**Formation energy, density and volume per atom for a set of crystals that contain chromium**

For 11 crystals that contain chromium, the table gives formation energy, density and volume per atom. The values come from PBEsol calculations run in VASP 6.6.1. The mean atomic mass follows directly from each formula and is not a result of the calculations.

```json
[
  {"crystal": "MgCrSi", "structure": "C2", "formation energy (eV/atom)": 0.0841, "density (g/cm³)": 3.7, "mean atomic mass (u)": 34.80, "volume per atom (Å³)": 15.46},
  {"crystal": "CrNi5", "structure": "Cmmm", "formation energy (eV/atom)": -0.0057, "density (g/cm³)": 9.1, "mean atomic mass (u)": 57.58, "volume per atom (Å³)": 10.47},
  {"crystal": "TiCrC", "structure": "R3m", "formation energy (eV/atom)": -0.3978, "density (g/cm³)": 5.6, "mean atomic mass (u)": 37.29, "volume per atom (Å³)": 11.05},
  {"crystal": "BaCr2As2", "structure": "I4/mmm", "formation energy (eV/atom)": -0.4522, "density (g/cm³)": 6.2, "mean atomic mass (u)": 78.23, "volume per atom (Å³)": 20.90},
  {"crystal": "TiCrPC", "structure": "Pm", "formation energy (eV/atom)": -0.5865, "density (g/cm³)": 5.3, "mean atomic mass (u)": 35.71, "volume per atom (Å³)": 11.23},
  {"crystal": "CrMo7N8", "structure": "Pmm2", "formation energy (eV/atom)": -0.6302, "density (g/cm³)": 9.0, "mean atomic mass (u)": 52.23, "volume per atom (Å³)": 9.59},
  {"crystal": "CrMo7N8", "structure": "P3m1", "formation energy (eV/atom)": -0.6356, "density (g/cm³)": 9.0, "mean atomic mass (u)": 52.23, "volume per atom (Å³)": 9.63},
  {"crystal": "Cs2CrS2", "structure": "Ibam", "formation energy (eV/atom)": -0.8384, "density (g/cm³)": 4.0, "mean atomic mass (u)": 76.39, "volume per atom (Å³)": 31.32},
  {"crystal": "HfTi5Cr2N8", "structure": "I4/mmm", "formation energy (eV/atom)": -1.5937, "density (g/cm³)": 7.0, "mean atomic mass (u)": 39.62, "volume per atom (Å³)": 9.44},
  {"crystal": "CrMoO6", "structure": "Pmc2_1", "formation energy (eV/atom)": -1.7796, "density (g/cm³)": 3.3, "mean atomic mass (u)": 30.49, "volume per atom (Å³)": 15.41},
  {"crystal": "Li2Cr3TeO8", "structure": "R-3m", "formation energy (eV/atom)": -1.8515, "density (g/cm³)": 4.7, "mean atomic mass (u)": 30.39, "volume per atom (Å³)": 10.78}
]
```

The highest density in the table belongs to CrNi5, at 9.1 g/cm³, and the lowest to CrMoO6, at 3.3 g/cm³. On the whole, density runs against volume per atom: where the volume per atom is larger, the density tends to be lower. The trend does not hold for CrNi5 and HfTi5Cr2N8. Although the volume per atom of CrNi5 is larger (10.47 Å³ versus 9.44 Å³), its density is higher (9.1 g/cm³ versus 7.0 g/cm³). Although the atoms of CrNi5 take up more room than those of HfTi5Cr2N8, their average mass is 57.58 u against 39.62 u. Since density is mean atomic mass divided by volume per atom, this difference in mass is what makes CrNi5 the denser crystal.